We look at 13 crystals that contain cadmium in this table. The band gap, formation energy, effective hole mass and effective electron mass were calculated with PBEsol, using VASP 6.6.1.

| crystal | band gap (eV) | formation energy (eV/atom) | hole mass (mₑ) | electron mass (mₑ) |
|---|---|---|---|---|
| Cd3Pb3SeS5 (P3m1) | 0.519 | -0.45 | 1.11 | 0.7 |
| ZnCdB4H16 (Cmm2) | 3.617 | -0.02 | 0.89 | 0.4 |
| Mg2CdSe2S (Cmc2_1) | 2.044 | -1.04 | 0.47 | 0.2 |
| Mg6Cd2Se3S5 (P3m1) | 1.336 | -1.15 | 0.43 | 0.2 |
| CdS (P3m1) | 1.020 | -0.62 | 0.29 | 0.1 |
| MgCd2HgS4 (P3m1) | 0.749 | -0.70 | 0.28 | 0.1 |
| Mg3Zn5CdSe9 (P31m) | 1.319 | -0.82 | 0.28 | 0.1 |
| ZnBe2Cd2Te5 (R3m) | 1.218 | -0.30 | 0.27 | 0.1 |
| Cs2CdPbCl6 (P4/mmm) | 1.039 | -1.52 | 0.24 | 0.4 |
| MgZnCd2Te4 (Amm2) | 0.957 | -0.48 | 0.20 | 0.1 |
| Zn3CdTe2SeS (Amm2) | 0.705 | -0.50 | 0.19 | 0.1 |
| ZnCdTe2 (Cm) | 0.855 | -0.38 | 0.19 | 0.1 |
| Zn3Cd3Te5Se (Cm) | 0.309 | -0.39 | 0.13 | 0.1 |

Crystals with a larger effective electron mass tend to have a larger effective hole mass as well. The tendency does not always hold. For Cs2CdPbCl6 the effective electron mass is 0.4 mₑ, for CdS it is 0.1 mₑ. The effective hole mass of Cs2CdPbCl6 is 0.24 mₑ, which is smaller than the 0.29 mₑ of CdS. The largest effective hole mass belongs to Cd3Pb3SeS5 (1.11 mₑ). The smallest effective hole mass belongs to Zn3Cd3Te5Se (0.13 mₑ).